## Calculated mean nearest-neighbour distance, surface energy and band gap of films with (100) faces that contain oxygen

We calculated the mean nearest-neighbour distance, surface energy and band gap of 11 films with (100) faces that contain oxygen using PBEsol as implemented in VASP. The table below collects the values.

| crystal | crystal structure | film | mean nearest-neighbour distance (Å) | surface energy (J/m²) | band gap (eV) |
|---|---|---|---|---|---|
| SiO2(100) | P4_12_12 | 7.6 Å | 1.62 | 0.5 | 5.63 |
| ZrSiO4(100) | I4_1/amd | 9.9 Å | 1.72 | 1.0 | 4.25 |
| Ba2CaB2O6(100) | C2/m | 8.4 Å | 1.71 | 0.8 | 3.08 |
| ZrTiO4(100) | Pmma | 7.8 Å | 1.92 | 0.8 | 2.42 |
| GaInO3(100) | C2/m | 12.7 Å | 1.91 | 0.5 | 1.80 |
| GeSnO4(100) | P-42_1m | 9.2 Å | 1.90 | 1.1 | 1.65 |
| Y2Si3N4O3(100) | P-42_1m | 7.6 Å | 1.73 | 2.6 | 1.38 |
| MgZn5O6(100) | C2 | 14.5 Å | 1.94 | 1.1 | 1.26 |
| Ca4SbPO(100) | I4mm | 4.5 Å | 2.50 | 0.7 | 0.98 |
| TiVO4(100) | Cmmm | 9.7 Å | 1.85 | 0.7 | 0.00 |
| IrWO4(100) | Cmmm | 9.8 Å | 1.94 | 1.9 | 0.00 |

Similar mean nearest-neighbour distances did not mean similar band gaps: ZrTiO4(100) and IrWO4(100) had 1.92 Å and 1.94 Å, but 2.42 eV and 0.00 eV. Where the mean nearest-neighbour distance was larger, the band gap was usually smaller. Not every pair followed this tendency. ZrTiO4(100) had the larger mean nearest-neighbour distance (1.92 Å against 1.73 Å for Y2Si3N4O3(100)), yet its band gap was larger: 2.42 eV against 1.38 eV. The mean band gap was 3.75 eV for the 3 crystals that contain silicon and 1.40 eV for the remainder.